Density of states near the Fermi level and maximum atomic spin moment of point defects in crystals that contain iron

Calculated density of states near the Fermi level and maximum atomic spin moment of 15 point defects in crystals that contain iron are given below. Method: PBE. Program: Quantum ESPRESSO.

\begin{tabular}{lrrrr}
\hline
crystal & crystal structure & defect & DOS within 0.4 eV of the Fermi level (states/eV per atom) & max. spin moment of an atom (μB) \\
\hline
Fe2NiPt & Cmmm & 25\% Co & 0.82 & 2.799 \\
FeNiB2 & Amm2 & Al-doped, cell of 24 atoms & 0.48 & 1.170 \\
FeBr2 & – & 25\% Cu, sheet & 0.90 & 3.581 \\
FeNi6Pt & P4/mmm & Ni vacancy (next to 4 Fe and 8 Ni), cell of 31 atoms & 1.20 & 2.937 \\
AlFeNiRu & F-43m & Pt-doped, cell of 32 atoms & 0.77 & 2.987 \\
FeCo & R-3m & Rh-doped, cell of 32 atoms & 1.14 & 2.571 \\
Fe2TeSe & P-6m2 & As-doped, cell of 32 atoms & 1.03 & 2.377 \\
TiFeSb & half-Heusler & Nb-doped, cell of 24 atoms & 0.83 & 1.343 \\
Fe & I4/mmm & 12.5\% Ni, +3\% biaxial strain in the (001) plane & 0.89 & 2.680 \\
FePt & P4/mmm & Fe-on-Pt antisite, +1.6\% biaxial strain in the (001) plane, cell of 32 atoms & 0.81 & 3.062 \\
Fe2Co3 & I4/mmm & Fe-on-Co antisite (14-fold site), cell of 25 atoms & 0.76 & 2.777 \\
FePd & R-3m & Au-doped, cell of 32 atoms & 0.94 & 2.983 \\
ZrNbFe4 & F-43m & Zr-on-Fe antisite, cell of 24 atoms & 1.14 & 1.724 \\
Li2Fe2AsP & P4mm & Se-doped, cell of 24 atoms & 0.54 & 0.034 \\
FeNiPt2 & P4/mmm & 25\% Al & 0.97 & 3.041 \\
\hline
\end{tabular}

The Ni vacancy in FeNi6Pt has the highest density of states near the Fermi level in the table (1.20 states/eV per atom), Al-doped FeNiB2 the lowest (0.48 states/eV per atom). For these crystals, maximum atomic spin moment and density of states near the Fermi level are not related in any evident way. Similar maximum atomic spin moment, different density of states near the Fermi level: the Ni vacancy in FeNi6Pt (2.937 μB, 1.20 states/eV per atom) and Pt-doped AlFeNiRu (2.987 μB, 0.77 states/eV per atom).